For each of 14 crystals of space group R3m that contain oxygen, volume per atom, elastic constant C13 and minimum optical phonon frequency are given. These were obtained with MACE-MPA-0, run in MACE.

```json
[
  {"crystal": "Ca2Zn2CdO5", "volume per atom (Å³)": 15.588, "C13 (GPa)": 60, "min. optical phonon at Γ (cm⁻¹)": 31},
  {"crystal": "CaSnO2", "volume per atom (Å³)": 17.158, "C13 (GPa)": 39, "min. optical phonon at Γ (cm⁻¹)": 135},
  {"crystal": "MgSc2O4", "volume per atom (Å³)": 12.455, "C13 (GPa)": 76, "min. optical phonon at Γ (cm⁻¹)": 99},
  {"crystal": "EuGdO2", "volume per atom (Å³)": 20.289, "C13 (GPa)": 49, "min. optical phonon at Γ (cm⁻¹)": 69},
  {"crystal": "MgAl3GaCuO8", "volume per atom (Å³)": 10.002, "C13 (GPa)": 99, "min. optical phonon at Γ (cm⁻¹)": 149},
  {"crystal": "TiSbO3", "volume per atom (Å³)": 13.853, "C13 (GPa)": 57, "min. optical phonon at Γ (cm⁻¹)": 133},
  {"crystal": "CaMgSO", "volume per atom (Å³)": 15.931, "C13 (GPa)": 50, "min. optical phonon at Γ (cm⁻¹)": 129},
  {"crystal": "Zn3Cu2O5", "volume per atom (Å³)": 12.149, "C13 (GPa)": 91, "min. optical phonon at Γ (cm⁻¹)": 39},
  {"crystal": "Sc2Hf3C4O", "volume per atom (Å³)": 12.540, "C13 (GPa)": 110, "min. optical phonon at Γ (cm⁻¹)": 68},
  {"crystal": "Zn6CuO7", "volume per atom (Å³)": 12.353, "C13 (GPa)": 86, "min. optical phonon at Γ (cm⁻¹)": 36},
  {"crystal": "LiAgO", "volume per atom (Å³)": 12.513, "C13 (GPa)": 56, "min. optical phonon at Γ (cm⁻¹)": 32},
  {"crystal": "MgIr4O8", "volume per atom (Å³)": 12.687, "C13 (GPa)": 85, "min. optical phonon at Γ (cm⁻¹)": 19},
  {"crystal": "RbKNb2O6", "volume per atom (Å³)": 14.069, "C13 (GPa)": 36, "min. optical phonon at Γ (cm⁻¹)": 133},
  {"crystal": "ScInCdO4", "volume per atom (Å³)": 14.217, "C13 (GPa)": 81, "min. optical phonon at Γ (cm⁻¹)": 56}
]
```

The elastic constant C13 ranges from 36 GPa for RbKNb2O6 to 110 GPa for Sc2Hf3C4O. A larger volume per atom mostly goes with a lower elastic constant C13 here. The trend is not followed by ScInCdO4 and LiAgO. The volume per atom of ScInCdO4 is larger (14.217 Å³, against 12.513 Å³ for LiAgO), while the elastic constant C13 of ScInCdO4, at 81 GPa, is higher than the 56 GPa of LiAgO. One more exception concerns CaMgSO and RbKNb2O6. The volume per atom is larger for CaMgSO (15.931 Å³) than for RbKNb2O6 (14.069 Å³), while the elastic constant C13 of CaMgSO (50 GPa) is higher than that of RbKNb2O6 (36 GPa). The mean elastic constant C13 is 92 GPa for the 3 crystals that contain copper and 64 GPa for all others.